Values of mean nearest-neighbour distance, band gap and formation energy for 14 crystals of space group Pbcm are given below. They were computed with VASP 6.6.1 using PBEsol. The mean atomic mass is not a calculated result. It follows from the chemical formula.

```
crystal  mean nearest-neighbour distance (Å)  band gap (eV)  mean atomic mass (u)  formation energy (eV/atom)
TaTlO3                                  1.99           2.91                  86.7                      -2.102
KCSN                                    1.73           3.92                  24.3                      -0.431
NbTlO3                                  1.98           2.90                  69.1                      -2.065
KCNO                                    1.62           4.72                  20.3                      -1.009
RbC2N3                                  1.49           4.57                  25.3                      -0.111
Mn4BC                                   2.08           0.00                  40.4                      -0.220
NaHSe                                   1.96           2.20                  34.3                      -0.574
KSeCN                                   1.77           3.47                  36.0                      -0.290
NaHS                                    1.84           3.01                  18.7                      -0.703
Ni2BC                                   1.82           0.00                  35.1                       0.172
TlBiO3                                  2.12           0.00                  92.3                      -0.659
NaHO                                    1.44           3.40                  13.3                      -1.372
BiOF                                    2.34           3.00                  81.3                      -1.881
KTeCN                                   1.83           2.64                  48.2                      -0.137
```

The largest mean nearest-neighbour distance in the table is that of BiOF (2.34 Å), the smallest that of NaHO (1.44 Å). A higher mean atomic mass mostly goes with a larger mean nearest-neighbour distance. The tendency does not hold for RbC2N3 compared with NaHS. Although RbC2N3 has the higher mean atomic mass (25.3 u, against 18.7 u for NaHS), its mean nearest-neighbour distance of 1.49 Å is smaller than the 1.84 Å of NaHS. Another case: NbTlO3 has a higher mean atomic mass than Mn4BC (69.1 u vs. 40.4 u), while the mean nearest-neighbour distance of NbTlO3 (1.98 Å) is smaller than that of Mn4BC (2.08 Å). Series with one element changing down a group: NaHO 1.44 Å, NaHS 1.84 Å, NaHSe 1.96 Å. Mean nearest-neighbour distance rises monotonically.

PBEsol band gaps are typically below measured values.